None of the numbers in this table were measured. They are the minimum direct gaps of 13 crystals of space group C2/m, computed with WC in SIESTA. The crystal structures used here had been relaxed beforehand with a different method, PBEsol. The mean atomic mass in the table is not a result of the calculations. It follows directly from the chemical formula.

| crystal | minimum direct gap (eV) | mean atomic mass (u) |
|---|---|---|
| MgSiO3 | 4.497 | 20.1 |
| Ca5Zn2O7 | 3.356 | 31.7 |
| Ba2LaNbO6 | 3.177 | 60.2 |
| ZnSiO3 | 2.958 | 28.3 |
| ZrHfTi2O8 | 2.123 | 41.1 |
| HfTi3O8 | 1.907 | 37.5 |
| CdSbS2Br | 1.590 | 75.6 |
| Sc3In2N5 | 1.468 | 43.5 |
| Sc3Ga2N5 | 1.452 | 34.4 |
| ScIn2Cu3O6 | 1.113 | 46.8 |
| CdPb5Te6 | 0.942 | 159.5 |
| Pb2TeS | 0.525 | 143.5 |
| Zn2Sn5O7 | 0.454 | 59.7 |

On the whole, the mean atomic mass and the minimum direct gap move in opposite directions: where the mean atomic mass is higher, the minimum direct gap is usually smaller. One exception is Ba2LaNbO6. Its mean atomic mass of 60.2 u is higher than the 34.4 u of Sc3Ga2N5, but its minimum direct gap, at 3.177 eV, is larger than that of Sc3Ga2N5, at 1.452 eV.